### The lattice parameter a, density and maximum atomic spin moment of crystals of space group P4/nmm that contain germanium

Using PBEsol in the unnamed plane-wave code, we obtain the lattice parameter a, density and maximum atomic spin moment of 10 crystals of space group P4/nmm that contain germanium. The table below lists the results.

```json
[
  {"crystal": "MgMnGe", "a (Å)": 3.828, "density (g/cm³)": 5.340, "max. spin moment of an atom (μB)": 1.961},
  {"crystal": "MnAlGe", "a (Å)": 3.848, "density (g/cm³)": 5.949, "max. spin moment of an atom (μB)": 1.803},
  {"crystal": "LaMnGe", "a (Å)": 4.057, "density (g/cm³)": 7.218, "max. spin moment of an atom (μB)": 2.003},
  {"crystal": "MnZnGe", "a (Å)": 3.763, "density (g/cm³)": 7.587, "max. spin moment of an atom (μB)": 1.931},
  {"crystal": "MnInGe", "a (Å)": 4.047, "density (g/cm³)": 7.963, "max. spin moment of an atom (μB)": 2.247},
  {"crystal": "NbNiGe2", "a (Å)": 3.652, "density (g/cm³)": 8.463, "max. spin moment of an atom (μB)": 0.237},
  {"crystal": "NiRuGe", "a (Å)": 3.549, "density (g/cm³)": 10.023, "max. spin moment of an atom (μB)": 0.476},
  {"crystal": "ThCo2Ge2", "a (Å)": 4.078, "density (g/cm³)": 10.309, "max. spin moment of an atom (μB)": 0.193},
  {"crystal": "CoPd2IrGe2", "a (Å)": 3.726, "density (g/cm³)": 11.743, "max. spin moment of an atom (μB)": 0.201},
  {"crystal": "Pd2IrRuGe2", "a (Å)": 3.825, "density (g/cm³)": 11.848, "max. spin moment of an atom (μB)": 0.458}
]
```

The maximum atomic spin moment and the density largely run against each other: a larger maximum atomic spin moment usually comes with a lower density. The tendency does not hold for MnInGe and MnAlGe. With 2.247 μB against 1.803 μB, MnInGe has the larger maximum atomic spin moment, yet its density is higher: 7.963 g/cm³ against 5.949 g/cm³.

Another exception appears with Pd2IrRuGe2 and ThCo2Ge2. The maximum atomic spin moment of Pd2IrRuGe2 is larger, 0.458 μB compared with 0.193 μB for ThCo2Ge2, but its density (11.848 g/cm³) is higher than that of ThCo2Ge2 (10.309 g/cm³). Splitting the table, we find a mean maximum atomic spin moment of 1.989 μB for the 5 crystals that contain manganese and of 0.313 μB for the rest.